For 18 films with (100) faces that contain phosphorus, the electron affinity, minimum direct gap and ionisation energy were calculated with PBE, using VASP. The values are collected below.

\begin{tabular}{lrrrrr}
\hline
crystal & crystal structure & film & electron affinity (eV) & minimum direct gap (eV) & ionisation energy (eV) \\
\hline
Ga4InP5(100) & Imm2 & 4.0 Å & 3.65 & 1.916 & 5.6 \\
Ga2AsP(100) & Pmn2\_1 & 4.0 Å & 3.72 & 1.912 & 5.6 \\
Li3PS4(100) & I-42m & 8.4 Å & 3.83 & 1.928 & 5.8 \\
Ga2InAsP2(100) & Imm2 & 8.1 Å & 3.88 & 1.349 & 5.1 \\
In3Sb2P(100) & I-4m2 & 4.5 Å & 4.01 & 0.722 & 4.7 \\
In5AsP4(100) & I-4m2 & 8.5 Å & 4.05 & 1.077 & 5.1 \\
AlGa2As2P(100) & Imm2 & 8.0 Å & 4.05 & 1.341 & 5.2 \\
In3SbP2(100) & I-4m2 & 8.8 Å & 4.08 & 0.624 & 4.7 \\
Ga3Sb2P(100) & I-4m2 & 4.2 Å & 4.11 & 0.594 & 4.7 \\
Al5As4P(100) & Imm2 & 8.0 Å & 4.18 & 1.277 & 5.4 \\
Al4Ga2As3P3(100) & – & 8 Å, P at the surface & 4.19 & 1.551 & 5.4 \\
Al2Ga3P5(100) & I-4m2 & 7.8 Å & 4.19 & 1.816 & 5.5 \\
Al5As2P3(100) & – & 8 Å, As at the surface & 4.24 & 1.381 & 5.6 \\
Al3AsP2(100) & Pmn2\_1 & 7.9 Å & 4.30 & 1.593 & 5.6 \\
Ga5Sb2As2P(100) & Imm2 & 6.3 Å & 4.58 & 0.561 & 4.9 \\
Ga5SbP4(100) & Imm2 & 6.0 Å & 4.79 & 0.636 & 5.2 \\
Ga6AsP5(100) & C2 & 5.9 Å & 4.87 & 0.402 & 5.3 \\
Al4GaAs2P3(100) & Imm2 & 5.9 Å & 5.03 & 0.632 & 5.5 \\
\hline
\end{tabular}

The largest minimum direct gap in the set belongs to Li3PS4(100) at 1.928 eV, the smallest to Ga6AsP5(100) at 0.402 eV. The minimum direct gap and the ionisation energy tend to go together. A larger minimum direct gap usually comes with a higher ionisation energy.

Ga2InAsP2(100) and Al4GaAs2P3(100) go the other way. Although the minimum direct gap of Ga2InAsP2(100) is larger (1.349 eV versus 0.632 eV), its ionisation energy of 5.1 eV is lower than the 5.5 eV found for Al4GaAs2P3(100). Split by whether they contain antimony, the crystals give mean minimum direct gaps of 0.627 eV (the 5 that do) and 1.398 eV (the rest).